## Lattice parameter a and density for crystals with the antifluorite structure

The following lattice parameter a and density of 10 crystals with the antifluorite structure come from calculations I ran in VASP with PBE. I did not calculate the mean atomic mass. It follows from the chemical formula.

| crystal | mean atomic mass (u) | a (Å) | density (g/cm³) |
|---|---|---|---|
| Pb2Te | 181 | 7.68 | 7.9 |
| K2S | 37 | 7.47 | 1.8 |
| Na2S | 26 | 6.57 | 1.8 |
| As2Se | 76 | 6.54 | 5.4 |
| Ti2In | 70 | 6.44 | 5.2 |
| Sc2Ru | 64 | 6.36 | 4.9 |
| Ca2C | 31 | 6.29 | 2.5 |
| Li2S | 15 | 5.70 | 1.6 |
| Pt2C | 134 | 5.43 | 16.7 |
| Be2C | 10 | 4.33 | 2.5 |

Pt2C has the highest density in the table, at 16.7 g/cm³, and Li2S the lowest, at 1.6 g/cm³. As a rule, a higher mean atomic mass goes with a higher density in this table, with some exceptions.

K2S goes against this. Its mean atomic mass is higher than that of Be2C (37 u against 10 u), yet its density is lower (1.8 g/cm³ against 2.5 g/cm³). K2S is less dense than Be2C even though its atoms are heavier. The reason is that they take up more room, with a volume per atom of 34.8 Å³ against 6.8 Å³, and density is the mean atomic mass divided by the volume per atom. Among the 3 entries that contain sulfur, the density averages 1.7 g/cm³. The remaining crystals average 6.4 g/cm³.